Crystals that contain silicon: density and volume per atom

For 14 crystals that contain silicon, the table gives the density and volume per atom that the unnamed code yields at the PBE level. The formula alone fixes the mean atomic mass, so the calculations do not affect it. PBE usually gives volumes slightly larger than measured, and so densities slightly too low.

```
crystal	mean atomic mass (u)	density (g/cm³)	volume per atom (Å³)
Fe2Si (P-3m1)	46.6	7.2	10.8
Si2Sn (P4/mmm)	58.3	4.0	23.9
SiC (P6_222)	20.0	3.4	9.7
SiC (Cmm2)	20.0	3.2	10.5
HfSi (zinc blende)	103.3	6.2	27.8
Ta2SiO3 (P6/mmm)	73.0	6.7	18.0
Ca2SiSe6 (Immm)	64.7	3.3	32.1
Si2C (rutile)	22.7	3.1	12.2
Ni2PtSi3 (Pmmn)	66.1	8.6	12.8
Ti2Si3 (P4mm)	36.0	3.3	18.1
Si2N (Immm)	23.4	2.1	18.7
LuBeSi4 (F-43m)	49.4	3.7	22.1
MgSiH2O4 (Pm)	14.8	3.3	7.5
HfSi3 (Fm-3m)	65.7	6.5	16.8
```

Crystals with a larger volume per atom mostly have a higher mean atomic mass as well. Si2Sn and Ta2SiO3 run against this tendency: Si2Sn has the larger volume per atom of the two (23.9 Å³ against 18.0 Å³), yet its mean atomic mass, 58.3 u, is lower than that of Ta2SiO3, 73.0 u.